This table contains 8 point defects in crystals that contain germanium and their change in volume per atom and distance to the site's neighbours, each calculated with optB88-vdW in CP2K.

| crystal | crystal structure | defect | change in volume (%) | mean distance to neighbours (Å) |
|---|---|---|---|---|
| BaPtGe | P2_13 | 25% K | -0.6 | 3.848 |
| ScGe2SbTe5 | P3m1 | 20% Bi | 2.2 | 2.980 |
| Ge2SnTe2Se | P3m1 | Ga-doped, cell of 24 atoms | -0.5 | 2.931 |
| Si2Ge | Pm | Sb-doped, cell of 24 atoms | 2.7 | 2.623 |
| Ge | I4_1/amd | 12.5% As, +0.5% biaxial strain in the (001) plane | 2.8 | 2.562 |
| Si7Ge3 | Imm2 | 16.7% As | -0.3 | 2.491 |
| Si3Ge5 | Cm | 16.7% P | 0.6 | 2.469 |
| SiGe2 | C2/m | B-doped, cell of 24 atoms | -4.1 | 2.164 |

Of the crystals listed, BaPtGe with 25% K has the largest distance to the site's neighbours (3.848 Å) and B-doped SiGe2 the smallest distance to the site's neighbours (2.164 Å). Sorting by the change in volume per atom does not bring the distance to the site's neighbours into any recognizable order. For the 4 crystals that contain silicon, the mean distance to the site's neighbours is 2.437 Å. For the remaining crystals it is 3.080 Å.